### Calculated distance to the site's neighbours, change in volume per atom and maximum gap near the Fermi level of point defects in crystals that contain germanium

Below are 9 point defects in crystals that contain germanium with their distance to the site's neighbours, change in volume per atom and maximum gap near the Fermi level. Each value was computed in CP2K 2026.2 at the rev-vdW-DF2 level.

| crystal | crystal structure | defect | mean distance to neighbours (Å) | change in volume (%) | max. gap near the Fermi level (eV) |
|---|---|---|---|---|---|
| SiGe3O8 | P2/m | 16.7% Al | 1.8947 | −0.717 | 2.218 |
| GeSiC2 | Amm2 | Bi-doped, cell of 32 atoms | 2.0751 | −0.116 | 0.620 |
| Si3Ge5Sn2 | C2 | Al-doped, cell of 30 atoms | 2.4940 | 0.851 | 0.253 |
| Si7Ge3 | R3m | Sn-doped, cell of 30 atoms | 2.5740 | 1.673 | 0.457 |
| SiGe | Pmma | Sb-doped, cell of 32 atoms | 2.6494 | 2.125 | 0.219 |
| Ge3SnSe3S | Pm | 8.33% Sb | 2.7904 | 0.223 | 0.523 |
| Ge3SnTe3Se | Pm | Ag-doped, cell of 32 atoms | 3.0729 | −2.315 | 0.538 |
| GeSb2Te4 | R3m | Na-doped, cell of 49 atoms | 3.0818 | 0.118 | 0.252 |
| Ge2Sb2Te5 | P-3m1 | 12.5% Sn | 3.1723 | −0.679 | 0.275 |

The maximum gap near the Fermi level is largest for SiGe3O8 with 16.7% Al and smallest for Sb-doped SiGe. The two values are 2.218 eV and 0.219 eV. A larger change in volume per atom usually goes with a smaller maximum gap near the Fermi level in this table. Sn-doped Si7Ge3 goes against this. Its change in volume per atom is larger than that of Na-doped GeSb2Te4 (1.673 % against 0.118 %). Yet its maximum gap near the Fermi level is larger (0.457 eV against 0.252 eV). One more exception concerns Ge3SnSe3S with 8.33% Sb and Ge2Sb2Te5 with 12.5% Sn. The change in volume per atom is 0.223 % for Ge3SnSe3S with 8.33% Sb and −0.679 % for Ge2Sb2Te5 with 12.5% Sn, so it is larger for Ge3SnSe3S with 8.33% Sb. The maximum gap near the Fermi level is 0.523 eV for Ge3SnSe3S with 8.33% Sb and 0.275 eV for Ge2Sb2Te5 with 12.5% Sn. So Ge3SnSe3S with 8.33% Sb has the larger maximum gap near the Fermi level here as well.